# Current results on elastic constant C44, shear modulus, elastic constant C33 and formation energy for crystals of space group P-6m2 that contain carbon

I have now computed elastic constant C44, shear modulus, elastic constant C33 and formation energy for 16 crystals of space group P-6m2 that contain carbon with MACE-MPA-0, running MACE 0.3.16, and the results are collected in the following table.

```
crystal    C44 (GPa)  shear modulus (GPa)  C33 (GPa)  formation energy (eV/atom)
Ge3C            25.9                29.53        133                        0.51
Ti4ZnPbC2       72.5                73.41        197                       -0.59
Mn4AlGaC2       78.2                83.75        203                       -0.22
ZrTaAlC         89.6                88.98        247                       -0.62
ZrTa6SiC4       50.2                75.30        353                       -0.52
TiTa6SiC4       92.5               102.25        372                       -0.52
HfTa6SiC4       60.1                82.95        381                       -0.52
ZrTa8AlC6       57.7                91.36        391                       -0.58
TiTa8AlC6       91.0               114.40        400                       -0.58
HfTaNb2C4      108.7                80.64        515                       -0.50
Nb2VCN2         68.7               104.04        527                       -0.65
VMnC2           76.3                96.42        538                       -0.06
TaV3C4          97.2                55.01        567                       -0.31
TaMoC2          65.8               112.95        687                       -0.20
HfW4C5         143.5               190.81        758                       -0.13
VW4C5          206.7               236.44        900                       -0.15
```

I see a general tendency for a higher shear modulus to go with a higher elastic constant C33. The trend fails for TiTa6SiC4 and TaV3C4. TiTa6SiC4 leads in shear modulus, 102.25 GPa to 55.01 GPa, and yet its elastic constant C33 of 372 GPa is lower than the 567 GPa of TaV3C4. The mean elastic constant C33 differs between the two groups, at 633 GPa for the 4 crystals that contain vanadium and 386 GPa for all others. The elastic constant C33 ranges from 133 GPa for Ge3C to 900 GPa for VW4C5. Replacing one element by the members below it in its group moves the elastic constant C33 up at some steps and down at others: TiTa6SiC4 372 GPa, ZrTa6SiC4 353 GPa, HfTa6SiC4 381 GPa.